**Table: net spin moments per atom for crystals that contain gallium**

Below are 9 crystals that contain gallium with their net spin moments per atom, as calculated in VASP 6.6.1 with r2SCAN+rVV10. The crystal structures had been relaxed with PBEsol before these calculations. The mean atomic mass is not a calculated result. It follows directly from the formula.

| crystal | structure | mean atomic mass (u) | net moment per atom (μB) |
|---|---|---|---|
| GaFeO3 | R3c | 34.7 | 1.00 |
| Ga3FeO6 | R3 | 36.1 | 0.50 |
| GdAl2GaO6 | Cm | 37.7 | 0.70 |
| NdGaO3 | R-3c | 52.4 | 0.60 |
| GaFe2P | P2_1 | 53.1 | 0.67 |
| GaFe3 | Fm-3m | 59.3 | 1.80 |
| MnGa3Co3Pb | R3 | 81.0 | 0.69 |
| MnGaAgPt | F-43m | 106.9 | 1.04 |
| GaIn2FeTe6 | P-6m2 | 112.1 | 0.35 |

In this table the mean atomic mass and the net spin moment per atom do not seem to be related in any clear way. The largest net spin moment per atom in the table belongs to GaFe3 (1.80 μB), the smallest net spin moment per atom to GaIn2FeTe6 (0.35 μB).